For 8 crystals that contain sodium, I computed the volume per atom, effective electron mass, band gap and minimum optical phonon frequency with Quantum ESPRESSO at the PBEsol level, and the results are collected in the following table.

```
crystal               volume per atom (Å³)  electron mass (mₑ)  band gap (eV)  min. optical phonon at Γ (cm⁻¹)
NaHfCuN2 (P-4m2)                      15.3                0.28           0.32                            74.81
Na6S5O (P3)                           21.5                0.39           0.89                            53.36
NaLi2As (Heusler)                     16.2                0.29           1.06                           156.18
NaBiS2 (R-3m)                         23.5                0.23           1.39                            95.20
NaSrP (half-Heusler)                  28.3                0.21           1.56                           170.75
NaN3 (C2/m)                           14.5                1.08           3.91                           122.02
CsRbNaYCl6 (F-43m)                    29.9                1.40           5.06                           -40.59
NaYF4 (R-3m)                          13.8                0.57           6.77                           102.32
```

In this table, the minimum optical phonon frequency and the volume per atom show no clear relation to each other. CsRbNaYCl6 has the largest volume per atom in the table, at 29.9 Å³, while NaYF4 has the smallest, at 13.8 Å³. As is customary, imaginary phonon frequencies appear in this table with a negative sign. A structure that has one is not stable in its present form.